The table lists the density and mean nearest-neighbour distance of 9 crystals of space group P4/mmm, which we calculate with LDA in Quantum ESPRESSO 7.5.

| crystal | density (g/cm³) | mean nearest-neighbour distance (Å) |
|---|---|---|
| SrCaS2 | 3.4 | 2.873 |
| CuPt3 | 19.5 | 2.632 |
| MnPd | 9.7 | 2.628 |
| BaMgO2 | 5.0 | 2.511 |
| GaNi6Si | 9.0 | 2.418 |
| SrCaZr2O6 | 5.0 | 2.209 |
| PbSbNO2 | 9.6 | 2.178 |
| InAu2N | 10.1 | 2.178 |
| GaAlN2 | 6.0 | 2.049 |

SrCaS2 has the largest mean nearest-neighbour distance in the table, 2.873 Å, and GaAlN2 has the smallest mean nearest-neighbour distance, 2.049 Å. For these crystals, the density tells us little about the mean nearest-neighbour distance: the two show no clear relation.